**Computed electron affinity, minimum direct gap and ionisation energy for films with (100) faces that contain oxygen**

This table gives calculated values, not measured ones: the electron affinity, minimum direct gap and ionisation energy of 10 films with (100) faces that contain oxygen, obtained with HSE06 in VASP. All calculations use structures relaxed beforehand with PBEsol.

```
crystal          crystal structure                    film  electron affinity (eV)  minimum direct gap (eV)  ionisation energy (eV)
ZrTiO4(100)                 Pmn2_1                   3.9 Å                     2.8                    5.906                    8.67
HfTiO4(100)                 Pmn2_1                   5.8 Å                     3.0                    5.793                    8.73
Hf2Ti2SeO7(100)                  –  8 Å, Se at the surface                     3.9                    3.949                    7.82
SiO2(100)                 P4_12_12                  10.0 Å                     4.7                    3.862                    8.61
LiGaO2(100)                 Pna2_1                  10.8 Å                     3.2                    3.595                    6.79
BaBiBrO2(100)                 I4mm                   6.1 Å                     3.0                    2.678                    5.46
TiGeO4(100)                   Cmmm                   9.6 Å                     5.9                    2.672                    8.62
SnO2(100)                        –  11 Å, O at the surface                     6.2                    2.475                    8.27
Y2TeO2(100)                 I4/mmm                   3.9 Å                     2.9                    2.032                    4.97
Ca4P2O(100)                 I4/mmm                  11.1 Å                     2.5                    0.673                    3.18
```

A higher ionisation energy tends to go with a larger minimum direct gap in this table. Counter to this tendency, the minimum direct gap of TiGeO4(100) (2.672 eV) is smaller than that of Hf2Ti2SeO7(100) (3.949 eV), even though the ionisation energy of TiGeO4(100) is higher (8.62 eV vs 7.82 eV).

The ionisation energy ranges from 3.18 eV for Ca4P2O(100) to 8.73 eV for HfTiO4(100). The ionisation energy hardly separates ZrTiO4(100) (8.67 eV) from TiGeO4(100) (8.62 eV), while the minimum direct gap does: 5.906 eV against 2.672 eV. Averaged over the 4 crystals that contain titanium, the ionisation energy is 8.46 eV, compared with 6.21 eV for the rest.